Calculated formation energies of crystals that contain tin

The following table covers 9 crystals that contain tin. Their formation energies are not measured values but results of HSE06 calculations that I carried out with VASP. The mean atomic mass in the table is not a result of the calculations but follows from the chemical formula.

| crystal | structure | mean atomic mass (u) | formation energy (eV/atom) |
|---|---|---|---|
| SnPb4TeSe4 | R3m | 139.10 | -0.5379 |
| CdAg2SnTe3S | Cm | 107.71 | -0.3361 |
| CaSn3Se4 | Pm-3m | 89.01 | -0.8530 |
| CdSn5S6 | C2/m | 74.86 | -0.3703 |
| ZnSnAsP | I2_12_12_1 | 72.50 | -0.2566 |
| SnSO | Imma | 55.59 | -0.9194 |
| Ca2SnO4 | Pbam | 37.55 | -2.5676 |
| SnSiO4 | R3m | 35.13 | -2.1175 |
| SnSiO4 | P312 | 35.13 | -2.1528 |

The formation energy ranges from -2.5676 eV/atom for Ca2SnO4 to -0.2566 eV/atom for ZnSnAsP. A higher formation energy usually goes together with a higher mean atomic mass in this table. Compared with SnPb4TeSe4, ZnSnAsP has a higher formation energy, -0.2566 eV/atom against -0.5379 eV/atom. Its mean atomic mass, however, is lower: 72.50 u for ZnSnAsP and 139.10 u for SnPb4TeSe4. Crystals that contain oxygen, of which there are 4, average -1.9393 eV/atom in formation energy, while the others average -0.4708 eV/atom.